Calculated values of density, longitudinal speed of sound, Poisson's ratio and linear thermal expansion coefficient at 300 K follow for 7 crystals that contain nitrogen. Method: PET-OMAD-S. Program: UPET 0.3.1.

| crystal | density (g/cm³) | longitudinal speed of sound (km/s) | Poisson's ratio | linear thermal expansion at 300 K (×10⁻⁶/K) |
|---|---|---|---|---|
| Ga3P2N (P3m1) | 4.63 | 5.90 | 0.28 | 6.8 |
| Al2GaN3 (I-4m2) | 4.25 | 8.89 | 0.26 | 3.5 |
| Ca3TlN (Pm-3m) | 4.85 | 4.35 | 0.26 | 11.7 |
| HfTi2N3 (I4/mmm) | 8.65 | 7.24 | 0.24 | 6.7 |
| Ti3AlN4 (Pm-3m) | 5.13 | 10.09 | 0.24 | 2.8 |
| TiAlN2 (P4/mmm) | 4.75 | 9.90 | 0.19 | 5.5 |
| B3AsN2 (I-4m2) | 4.62 | 10.68 | 0.17 | 3.4 |

The lowest density is that of Al2GaN3, 4.25 g/cm³. The highest is that of HfTi2N3, 8.65 g/cm³. In this set, the density does not follow the longitudinal speed of sound in any clear way. The 3 crystals that contain titanium have a mean density of 6.18 g/cm³. The others average 4.59 g/cm³.